We calculated minimum direct gaps for 10 crystals that contain boron with PW91 in FLEUR, and the results are collected in the table below. The crystal structures had been relaxed beforehand with PBEsol. The average atomic mass needs no calculation of this kind, since the formula fixes it.

\begin{tabular}{lrrr}
\hline
crystal & structure & mean atomic mass (u) & minimum direct gap (eV) \\
\hline
BN & zinc blende & 12 & 8.9 \\
AlBN2 & R3m & 16 & 3.8 \\
NaAgB2H8 & P3m1 & 13 & 3.5 \\
BAs & zinc blende & 43 & 3.3 \\
AlBN2 & P-4m2 & 16 & 3.1 \\
CuAgB2H8 & P3m1 & 17 & 2.6 \\
AlBSbAs & R3m & 59 & 1.2 \\
B2SbAs & P-4m2 & 55 & 0.9 \\
ScBN2 & Pmn2\_1 & 21 & 0.8 \\
ScBN2 & P-4m2 & 21 & 0.6 \\
\hline
\end{tabular}

The largest minimum direct gap in the table belongs to BN, at 8.9 eV, and the smallest to ScBN2 (P-4m2), at 0.6 eV. Sorting by minimum direct gap mostly sorts by mean atomic mass in reverse: crystals with a larger minimum direct gap generally show a lower mean atomic mass. The trend breaks for AlBSbAs and ScBN2 (P-4m2). With 1.2 eV against 0.6 eV, the minimum direct gap of AlBSbAs is larger, while its mean atomic mass of 59 u is higher than the 21 u of ScBN2 (P-4m2).